### Calculated values of volume per atom and density for crystals of two elements

Listed below are the volume per atom and density of 10 crystals of two elements, as calculated with PET-OMat-S in UPET.

\begin{tabular}{lrrr}
\hline
crystal & structure & volume per atom (Å³) & density (g/cm³) \\
\hline
NiCu3 & Cmme & 11.56 & 9.0 \\
Ni3Pd & Fm-3m & 12.08 & 9.7 \\
NaH & rock salt & 14.09 & 1.4 \\
LaCo5 & P6/mmm & 14.48 & 8.3 \\
HfRu3 & Cu3Au type & 15.35 & 13.0 \\
Ga3Fe & P4\_2/mnm & 16.07 & 6.8 \\
TiPt & P4/nmm & 16.26 & 12.4 \\
Nb2Mo3 & R-3m & 16.70 & 9.4 \\
TiAl & P-3m1 & 16.82 & 3.7 \\
Si3Sb4 & I-43d & 27.62 & 4.9 \\
\hline
\end{tabular}

The volume per atom is largest for Si3Sb4 (27.62 Å³) and smallest for NiCu3 (11.56 Å³). No clear relation between volume per atom and density is apparent in this table.

The density of a crystal follows from its mean atomic mass and its volume per atom, as the quotient of the two. Masses in u divided by volumes in Å³ are converted to g/cm³ by a factor of 1.6605. The crystals Ga3Fe and TiPt have nearly the same volume per atom (16.07 Å³ and 16.26 Å³) but clearly different densities (6.8 g/cm³ and 12.4 g/cm³).